The following table gives calculated values of minimum direct gap and surface energy for 15 films with (100) faces. All calculations used r2SCAN and were run in GPAW.

```
crystal         crystal structure    film  minimum direct gap (eV)  surface energy (J/m²)
Al5AsP4(100)                 Imm2   7.8 Å                      1.8                  0.986
TaAs(100)                  I4_1md   3.5 Å                      0.2                  1.714
GaTlTe2(100)               I4/mcm   8.4 Å                      1.2                  0.182
BPS4(100)                     I-4   5.3 Å                      2.8                  0.482
HfSiSe(100)                P4/nmm   7.2 Å                      0.2                  1.565
SnPbTeSe(100)              P4/nmm   6.6 Å                      0.6                  0.377
AlInAs2(100)               Pmn2_1   8.3 Å                      1.6                  0.678
NaCuSe(100)                P4/nmm  10.1 Å                      0.5                  0.467
GaAlAs2(100)               Pmn2_1   4.0 Å                      2.2                  0.631
Al2BAsP2(100)                Imm2   3.7 Å                      2.3                  0.753
ZrGeO4(100)                  Cmmm  13.1 Å                      1.6                  1.014
BaH2(100)                    Pnma   9.9 Å                      3.5                  0.428
Ga3In2Sb5(100)               Imm2   4.4 Å                      1.4                  0.419
Cd3Se2S(100)                I-4m2   8.6 Å                      1.8                  0.384
GeSnO4(100)               P-42_1m   9.2 Å                      2.3                  1.275
```

Within this set, the surface energy does not follow the minimum direct gap in any clear way. The surface energy is highest for TaAs(100) and lowest for GaTlTe2(100), at 1.714 J/m² and 0.182 J/m² respectively.